Using UPET with PET-OMAD-S, I calculated the formation energy and minimum optical phonon frequency of 8 crystals that contain germanium, and these are the values.

```
crystal,structure,formation energy (eV/atom),min. optical phonon at Γ (cm⁻¹)
Cs2GeSnCl6,P4/mmm,-1.431,-130.37
Ge6SeS5,P-3m1,-0.271,-86.93
ZrSi3Ge4,Pmm2,0.186,-40.99
Ge5C7,P3m1,0.731,34.17
SiGe3,P-4m2,0.009,83.70
Si3Ge3N8,P-6,-0.719,86.02
Hf4Si3Ge,Cmmm,-0.530,89.01
Zn3Al2Ge3N8,Cmm2,-0.445,110.53
```

The formation energy ranges from -1.431 eV/atom for Cs2GeSnCl6 to 0.731 eV/atom for Ge5C7. Knowing the formation energy of a crystal here says little about its minimum optical phonon frequency. I list imaginary phonon frequencies as negative numbers in the table. Any such value means the structure is not stable as given.